**Calculated defect formation energy and maximum gap near the Fermi level, tin vacancies**

The following table holds defect formation energy and maximum gap near the Fermi level of 14 tin vacancies, as computed with PBE+D3(BJ) in VASP 6.6.1.

```
crystal     crystal structure                                                                  defect  defect formation energy (eV)  max. gap near the Fermi level (eV)
TiSnS4                  P-3m1                                            Sn vacancy, cell of 23 atoms                          3.40                               0.336
HfSnS4                  P-3m1                                            Sn vacancy, cell of 23 atoms                          3.50                               0.813
ZrSnS4                   P3m1                                            Sn vacancy, cell of 23 atoms                          3.80                               0.590
HfSnSe4                 P-3m1                                            Sn vacancy, cell of 23 atoms                          2.87                               0.259
TiSn2Se3S3               P3m1                              Sn vacancy (site 1 of 2), cell of 35 atoms                          2.95                               0.301
MgSn5O6                    Cm                              Sn vacancy (site 5 of 5), cell of 35 atoms                          2.62                               0.854
Sn3SeS5                  P3m1                              Sn vacancy (site 2 of 3), cell of 35 atoms                          3.47                               0.713
ZnSn3O4                   P-1                              Sn vacancy (site 2 of 3), cell of 31 atoms                          2.47                               1.165
SnSeS                    P3m1                                            Sn vacancy, cell of 26 atoms                          3.19                               0.361
PtSn3S8                  C2/m                              Sn vacancy (site 1 of 2), cell of 23 atoms                          3.36                               1.029
Sn2Se3S                  P3m1                             Sn vacancy (next to 6 Se), cell of 23 atoms                          2.77                               0.340
SnS2                CdI2 type  Sn vacancy, +1.6% biaxial strain in the (0001) plane, cell of 26 atoms                          4.40                               0.421
PtSnS4                   P2/m                                            Sn vacancy, cell of 23 atoms                          4.59                               0.222
ZrSn2S6                  C2/m                                            Sn vacancy, cell of 26 atoms                          3.03                               0.535
```

Among these crystals, the Sn vacancy in ZnSn3O4 shows the largest maximum gap near the Fermi level (1.165 eV), while the Sn vacancy in PtSnS4 shows the smallest (0.222 eV). The defect formation energy does not follow the maximum gap near the Fermi level in any clear way here. Mean maximum gap near the Fermi level: 0.395 eV for the 5 crystals that contain selenium, 0.663 eV for all others. All defects here are neutral. Their energies assume that atoms are exchanged with the pure elements.